**Crystals of space group P4_2/mnm: minimum optical phonon frequency, Young's modulus, elastic constant C44 and elastic constant C33**

Calculations with MACE-MPA-0 in MACE 0.3.16 give the minimum optical phonon frequency, Young's modulus, elastic constant C44 and elastic constant C33 for the 13 crystals of space group P4_2/mnm in the table below.

\begin{tabular}{lrrrr}
\hline
crystal & min. optical phonon at Γ (cm⁻¹) & Young's modulus (GPa) & C44 (GPa) & C33 (GPa) \\
\hline
MgCu4P2 & 53.75 & 90.1 & 35.14 & 138.6 \\
CdBi2O6 & 59.50 & 117.4 & 38.36 & 219.2 \\
Ni2TeO6 & 106.54 & 166.9 & 64.26 & 283.5 \\
NbO2 & 98.72 & 197.0 & 69.62 & 292.6 \\
NbNi4P2 & 65.53 & 205.4 & 92.79 & 317.6 \\
CaTa2O6 & 40.14 & 209.3 & 55.21 & 379.3 \\
Ta2ZnO6 & 41.17 & 217.1 & 75.51 & 375.1 \\
SnO2 & 112.31 & 218.2 & 86.04 & 355.1 \\
AlW2 & 24.44 & 257.4 & 82.33 & 468.7 \\
TiO2 & -111.16 & 264.8 & 108.95 & 436.9 \\
MgAs2O6 & 113.01 & 276.5 & 113.14 & 401.9 \\
Al2TeO6 & 139.00 & 293.8 & 128.77 & 484.2 \\
GeO2 & 159.69 & 320.8 & 138.60 & 474.8 \\
\hline
\end{tabular}

Crystals with a higher elastic constant C33 mostly have a higher Young's modulus as well. CaTa2O6 and SnO2 go against the tendency. Although the elastic constant C33 of CaTa2O6 is higher (379.3 GPa versus 355.1 GPa), its Young's modulus is lower than that of SnO2 (209.3 GPa versus 218.2 GPa). Of all the crystals in the table, GeO2 has the highest Young's modulus, 320.8 GPa, and MgCu4P2 the lowest, 90.1 GPa.

The table lists the phonon frequencies of the structure. Any frequency shown with a minus sign is in fact imaginary, and its presence means that this form of the structure is not stable.